**Computed minimum direct gap, effective hole mass, formation energy and volume per atom for a set of crystals of space group Immm that contain oxygen**

This entry collects the minimum direct gap, effective hole mass, formation energy and volume per atom of 8 crystals of space group Immm that contain oxygen. The values are results of PBEsol calculations performed with Quantum ESPRESSO.

```
crystal,minimum direct gap (eV),hole mass (mₑ),formation energy (eV/atom),volume per atom (Å³)
Hf3TiO8,2.632,2.0,-3.4739,11.9
SiGeSn2O8,1.411,1.4,-1.8938,10.4
ZrHfSi2O8,1.607,1.7,-2.9938,10.2
Si2GeSnO8,2.475,1.3,-2.1813,9.3
Sc2TaNbO8,2.312,2.1,-3.1776,11.8
Si3SnO8,3.569,1.3,-2.4073,8.9
HfSi2SnO8,2.535,1.5,-2.5843,10.1
SiSn3O8,1.407,1.4,-1.9288,11.1
```

At the upper end of the range in volume per atom stands Hf3TiO8, with 11.9 Å³. At the lower end stands Si3SnO8, with 8.9 Å³. The volume per atom generally increases with the effective hole mass. Where the effective hole mass is larger, the volume per atom is for the most part larger too. An exception is found in ZrHfSi2O8 and SiSn3O8. The effective hole mass of ZrHfSi2O8 is larger (1.7 mₑ against 1.4 mₑ), but its volume per atom, at 10.2 Å³, is smaller than that of SiSn3O8, at 11.1 Å³. Taking separately the 5 crystals that contain tin, one obtains a mean volume per atom of 10.0 Å³. The remaining crystals give 11.3 Å³.